For 9 crystals of space group P2_1 that contain antimony we calculated the lattice parameter c, Poisson's ratio, lattice parameter b and bulk modulus with PET-OMat-S in UPET, and the table collects those values.

<table>
<tr><th>crystal</th><th>c (Å)</th><th>Poisson's ratio</th><th>b (Å)</th><th>bulk modulus (GPa)</th></tr>
<tr><td>Mn2AlSb</td><td>4.9976</td><td>0.33</td><td>5.04</td><td>109.29</td></tr>
<tr><td>Co2SbAsS2</td><td>5.7219</td><td>0.23</td><td>5.72</td><td>123.69</td></tr>
<tr><td>Fe2SbAsS2</td><td>5.9052</td><td>0.24</td><td>5.80</td><td>152.84</td></tr>
<tr><td>Co2SbAsSe2</td><td>5.9126</td><td>0.24</td><td>5.91</td><td>117.30</td></tr>
<tr><td>Ni2Sb2PCl</td><td>6.1394</td><td>0.32</td><td>5.92</td><td>79.65</td></tr>
<tr><td>Pd2Sb2PCl</td><td>6.3874</td><td>0.38</td><td>6.31</td><td>74.94</td></tr>
<tr><td>Pd2Sb2PBr</td><td>6.4681</td><td>0.37</td><td>6.37</td><td>81.35</td></tr>
<tr><td>Ru2Sb2TeS</td><td>6.5347</td><td>0.24</td><td>6.40</td><td>117.39</td></tr>
<tr><td>Pd2Sb2PI</td><td>6.6001</td><td>0.36</td><td>6.47</td><td>78.15</td></tr>
</table>

Among these crystals, Pd2Sb2PI has the largest lattice parameter b, 6.47 Å, while Mn2AlSb has the smallest, 5.04 Å. So the order by lattice parameter c and the order by lattice parameter b match exactly, with no exceptions.